## Calculated Young's modulus, longitudinal speed of sound, transverse speed of sound and Poisson's ratio of crystals that contain mercury

For this report I calculated the Young's modulus, longitudinal speed of sound, transverse speed of sound and Poisson's ratio of 15 crystals that contain mercury, using LDA in CP2K, and the results are gathered in the table below.

| crystal | structure | Young's modulus (GPa) | longitudinal speed of sound (km/s) | transverse speed of sound (km/s) | Poisson's ratio |
|---|---|---|---|---|---|
| MgHgTeSe | P4/mmm | 78 | 3.748 | 2.0 | 0.30 |
| Cu2HgSiTe4 | Aem2 | 63 | 3.700 | 1.9 | 0.32 |
| Ti3Hg | Cu3Au type | 143 | 4.939 | 2.5 | 0.33 |
| ZnHg2Te3 | Imm2 | 47 | 3.119 | 1.5 | 0.34 |
| ZnHgTeSe | Pmm2 | 53 | 3.399 | 1.7 | 0.34 |
| NiCu2Hg | P4/mmm | 164 | 4.540 | 2.2 | 0.34 |
| ZnHgS2 | P3m1 | 64 | 4.038 | 1.9 | 0.35 |
| LaCdHg2 | Heusler | 57 | 3.016 | 1.3 | 0.38 |
| CdHgTeS | Pmm2 | 40 | 3.280 | 1.5 | 0.38 |
| CdHgSeS | Pmm2 | 44 | 3.480 | 1.5 | 0.38 |
| CdHgS2 | P-4m2 | 47 | 3.698 | 1.6 | 0.38 |
| CaHgSO | P6_3mc | 53 | 4.000 | 1.7 | 0.38 |
| Hg2TeS | R3m | 37 | 2.976 | 1.3 | 0.38 |
| Hg4TeS3 | P-43m | 39 | 3.146 | 1.3 | 0.39 |
| LaZnHg2 | Heusler | 14 | 2.714 | 0.7 | 0.47 |

Ti3Hg comes out with the highest longitudinal speed of sound in the table, 4.939 km/s, whilst LaZnHg2 has the lowest longitudinal speed of sound, 2.714 km/s. The data suggest that the longitudinal speed of sound tends to increase with the transverse speed of sound, even if not every crystal follows this. Cu2HgSiTe4 goes against this. Its transverse speed of sound is higher than that of CaHgSO (1.9 km/s against 1.7 km/s), yet its longitudinal speed of sound is lower (3.700 km/s against 4.000 km/s).